## The effective electron mass, effective hole mass and band gap of crystals that contain lithium

Using VASP 6.6.1 at the mBJ level, we obtain the effective electron mass, effective hole mass and band gap for 15 crystals that contain lithium. The table below summarizes them. Before these calculations, we relax the crystal structures with PBEsol. The column of mean atomic masses follows from the formulas and owes nothing to the calculations.

```
crystal	structure	electron mass (mₑ)	hole mass (mₑ)	mean atomic mass (u)	band gap (eV)
LiInTe2	R3m	0.15	0.5	94	0.7
Li3Sb	P6_3/mmc	0.32	0.5	36	1.0
NaLi5Sb2	P3m1	0.37	0.5	38	1.3
LiSnNO	Pca2_1	0.42	1.2	39	2.9
LiInO2	P4_12_12	0.49	1.8	38	3.6
LiGaO2	P4_12_12	0.52	2.1	27	5.5
LiBiO3	R-3	0.55	2.9	53	2.4
LiAlO2	P4_12_12	0.56	3.1	16	6.9
LiI	rock salt	0.60	0.8	67	5.4
Li2SnO2	P-3m1	0.60	1.1	33	1.3
SrLi4Se2I2	P4/mmm	0.62	0.9	59	2.9
LiInH2F2	R3m	0.74	1.3	27	4.9
LiAg7O4	C2/m	0.86	0.7	69	0.9
LiAu7O4	C2/m	1.17	0.4	121	0.8
Li2FeO4	Cmcm	1.75	1.9	19	1.4
```

In this table the effective hole mass and the effective electron mass show no clear relation. Li2FeO4 shows the largest effective electron mass in the table (1.75 mₑ), while LiInTe2 shows the smallest (0.15 mₑ).